Table of minimum optical phonon frequency and density for crystals of space group R-3m

For 15 crystals of space group R-3m, LDA calculations in SIESTA 5.4.2 yield the minimum optical phonon frequency and density shown in the table.

| crystal | min. optical phonon at Γ (cm⁻¹) | density (g/cm³) |
|---|---|---|
| Sc2CN | 233.6 | 4.176 |
| MgPbSe2 | 73.8 | 6.702 |
| Sb2Te2Se | 54.5 | 6.475 |
| CaPbSe2 | 73.5 | 6.339 |
| Sb2TeSe2 | 63.6 | 6.435 |
| Zn3CdCl8 | 53.9 | 3.944 |
| CoPdO2 | 160.6 | 8.360 |
| NaAs3 | −95.3 | 3.240 |
| LiYTe2 | 97.8 | 5.434 |
| PtRu | 123.1 | 17.656 |
| LiSbTe2 | 70.2 | 5.881 |
| TlBiSe2 | 51.0 | 8.303 |
| TiNiSi4 | 160.5 | 4.269 |
| ZrWC2 | 120.0 | 11.145 |
| SrPbSe2 | 65.1 | 6.540 |

These results do not tie the density to the minimum optical phonon frequency in any consistent way. At 233.6 cm⁻¹, the minimum optical phonon frequency of Sc2CN is the highest in the set. NaAs3 has the lowest, −95.3 cm⁻¹. Replacing one element by the next in its group lowers the minimum optical phonon frequency each time: MgPbSe2 73.8 cm⁻¹, CaPbSe2 73.5 cm⁻¹, SrPbSe2 65.1 cm⁻¹.

Negative numbers in the frequency column mark imaginary phonon modes, and an imaginary mode indicates that this form of the structure is not stable.